### Crystals of four elements: mean nearest-neighbour distance, maximum zone-centre phonon frequency without LO shift and formation energy

Collected below are 17 crystals of four elements and their mean nearest-neighbour distance, maximum zone-centre phonon frequency without LO shift and formation energy, each value the result of a PET-OMAD-S calculation in UPET 0.3.1.

| crystal | mean nearest-neighbour distance (Å) | max. phonon at Γ, no LO shift (cm⁻¹) | formation energy (eV/atom) |
|---|---|---|---|
| Zr3Ta2Nb2N7 (R3m) | 2.2064 | 600.75 | −1.499 |
| Cs2Ge2BrCl5 (Cmmm) | 2.8298 | 226.02 | −1.365 |
| ZrTa2Nb2N5 (I4/mmm) | 2.1807 | 627.70 | −1.311 |
| TaNb4CN4 (P3m1) | 2.2075 | 663.15 | −1.160 |
| HfTi3Si3Ge (Pm) | 2.5126 | 438.53 | −0.806 |
| Y2GaSn2As (Amm2) | 2.9280 | 189.34 | −0.689 |
| Zn2HgSeS2 (Imm2) | 2.3755 | 311.61 | −0.571 |
| HfTiSi2Ge2 (C2) | 2.6244 | 357.41 | −0.548 |
| HfTaWC3 (Imm2) | 2.2115 | 670.90 | −0.541 |
| SrAlSnH (P3m1) | 2.1893 | 1257.17 | −0.482 |
| Zn3Hg3TeS5 (P3m1) | 2.3979 | 327.13 | −0.413 |
| AlGa2InAs4 (P-42m) | 2.4864 | 337.51 | −0.297 |
| ZnCdAsCl (P-6m2) | 2.6454 | 241.13 | −0.241 |
| CuAg2PS4 (I-4) | 2.2109 | 467.80 | −0.239 |
| Al3In2Sb2P3 (Cm) | 2.4685 | 409.61 | −0.237 |
| YIn2BN4 (I4/mmm) | 1.8719 | 962.99 | −0.098 |
| In2BAsP2 (I-4m2) | 2.3281 | 585.21 | 0.079 |

As a rule, the maximum zone-centre phonon frequency without LO shift falls as the mean nearest-neighbour distance rises in this table. HfTi3Si3Ge and Zn2HgSeS2 go against this tendency. HfTi3Si3Ge has the larger mean nearest-neighbour distance (2.5126 Å against 2.3755 Å), yet its maximum zone-centre phonon frequency without LO shift is higher than that of Zn2HgSeS2: 438.53 cm⁻¹ compared with 311.61 cm⁻¹. A further case is HfTaWC3 set beside Zr3Ta2Nb2N7. Here the larger mean nearest-neighbour distance belongs to HfTaWC3, 2.2115 Å against 2.2064 Å, yet HfTaWC3 comes out with a maximum zone-centre phonon frequency without LO shift of 670.90 cm⁻¹, which is higher than the 600.75 cm⁻¹ of Zr3Ta2Nb2N7.